## Results for crystals that contain manganese: maximum zone-centre phonon frequency without LO shift, minimum optical phonon frequency and formation energy

Using VASP 6.6.1, PBEsol calculations were carried out for 6 crystals that contain manganese. The table holds their calculated maximum zone-centre phonon frequency without LO shift, minimum optical phonon frequency and formation energy. The mean atomic mass in the table was not a calculated result but followed from the formula.

| crystal | structure | max. phonon at Γ, no LO shift (cm⁻¹) | min. optical phonon at Γ (cm⁻¹) | formation energy (eV/atom) | mean atomic mass (u) |
|---|---|---|---|---|---|
| MnInH3 | R3m | 1289.2 | 91 | 0.19 | 34.56 |
| MnAlCoSi | F-43m | 381.4 | 250 | −0.51 | 42.23 |
| MnCo2Si | Heusler | 327.1 | 265 | −0.49 | 50.22 |
| Mn2ZnNi | P4/mmm | 251.3 | 170 | 0.08 | 58.49 |
| MnCoIrSi | F-43m | 292.1 | 203 | −0.44 | 83.54 |
| MnNi2Hg | Heusler | 226.7 | 168 | 0.11 | 93.23 |

Of all entries, MnInH3 gave the highest formation energy (0.19 eV/atom) and MnAlCoSi the lowest (−0.51 eV/atom). Where the formation energy was higher, the minimum optical phonon frequency was usually lower. An exception appeared between MnCo2Si and MnAlCoSi. The formation energy was −0.49 eV/atom for MnCo2Si and −0.51 eV/atom for MnAlCoSi, but the minimum optical phonon frequency was 265 cm⁻¹ and 250 cm⁻¹, so the minimum optical phonon frequency of MnCo2Si was higher. The 3 crystals that contain silicon had a mean formation energy of −0.48 eV/atom. The others had a mean of 0.13 eV/atom.